### A table of minimum direct gap, ionisation energy and electron affinity for films that contain phosphorus

For 8 films that contain phosphorus, we calculated the minimum direct gap, ionisation energy and electron affinity using HSE06 as implemented in VASP 6.6.1, and the results are collected here. We used structures previously relaxed at the PBEsol level.

| crystal | crystal structure | film | minimum direct gap (eV) | ionisation energy (eV) | electron affinity (eV) |
|---|---|---|---|---|---|
| NaLi5P2(11-20) | P3m1 | 8.6 Å | 1.672 | 3.920 | 2.25 |
| AlInAsP(11-20) | P3m1 | 8.2 Å | 2.517 | 5.888 | 3.54 |
| GaInAsP(11-20) | R3m | 8.1 Å | 2.033 | 5.485 | 3.63 |
| InP(10-10) | wurtzite | 7.2 Å | 1.920 | 5.562 | 3.64 |
| Al3Sb2P(110) | – | 13 Å, P at the surface | 1.229 | 5.341 | 4.11 |
| Al5As2P3(11-20) | R3m | 7.9 Å | 2.186 | 6.061 | 4.12 |
| In3SbP2(11-20) | P3m1 | 6.5 Å | 1.126 | 5.376 | 4.37 |
| AlP(110) | zinc blende | 9.7 Å | 1.992 | 6.224 | 4.56 |

Among these crystals, AlInAsP(11-20) has the largest minimum direct gap (2.517 eV) and In3SbP2(11-20) the smallest (1.126 eV). The minimum direct gap and the ionisation energy broadly rise together: where the minimum direct gap is larger, the ionisation energy is mostly higher. Compare NaLi5P2(11-20) and In3SbP2(11-20): the minimum direct gap is larger for NaLi5P2(11-20) (1.672 eV against 1.126 eV), while the ionisation energy of NaLi5P2(11-20) is lower (3.920 eV against 5.376 eV). We see the same departure for AlInAsP(11-20) compared with AlP(110). The minimum direct gap is larger for AlInAsP(11-20) (2.517 eV against 1.992 eV), yet the ionisation energy is lower for AlInAsP(11-20) (5.888 eV against 6.224 eV). For the 3 crystals that contain arsenic, the minimum direct gap averages 2.245 eV. The other crystals average 1.588 eV.